**Table of outward shift of the neighbours and maximum shift of a host atom for indium vacancies in crystals that contain phosphorus**

The table below gives the outward shift of the neighbours and maximum shift of a host atom for 9 indium vacancies in crystals that contain phosphorus, all of them calculated with PBE in VASP 6.6.1.

| crystal | crystal structure | defect | mean outward shift of neighbours (Å) | max. shift of a host atom (Å) |
|---|---|---|---|---|
| Al3In3Sb4P2 | P3m1 | In vacancy (next to 4 Sb), cell of 35 atoms | -0.503 | 0.5 |
| In4Sb2AsP | Pm | In vacancy (next to 1 P and 3 Sb), cell of 31 atoms | -0.433 | 0.7 |
| In3AsPN | P3m1 | In vacancy (next to 1 As and 3 P), cell of 35 atoms | -0.390 | 0.5 |
| Al5In2P7 | R3m | In vacancy (site 1 of 2), cell of 41 atoms | -0.286 | 0.4 |
| AlIn5As4P2 | Pm | In vacancy (site 4 of 5), cell of 23 atoms | -0.237 | 0.3 |
| GaIn4P5 | R3m | In vacancy (site 2 of 4), cell of 29 atoms | -0.220 | 0.2 |
| GaInP2 | R3m | In vacancy, +1.5% biaxial strain in the (0001) plane, cell of 27 atoms | -0.211 | 0.3 |
| AlIn4As4P | R3m | In vacancy (site 3 of 4), cell of 29 atoms | -0.199 | 0.4 |
| In6SbAs4P | Pm | In vacancy (next to 2 As and 2 P), cell of 23 atoms | -0.174 | 0.3 |

Crystals with a larger outward shift of the neighbours tend to have a smaller maximum shift of a host atom, although the trend is not strict. I find a departure from this tendency in the In vacancy in AlIn4As4P and the In vacancy in AlIn5As4P2. The outward shift of the neighbours is -0.199 Å for the In vacancy in AlIn4As4P and -0.237 Å for the In vacancy in AlIn5As4P2, so it is larger for the In vacancy in AlIn4As4P, yet the maximum shift of a host atom of the In vacancy in AlIn4As4P, 0.4 Å, is larger than the 0.3 Å of the In vacancy in AlIn5As4P2.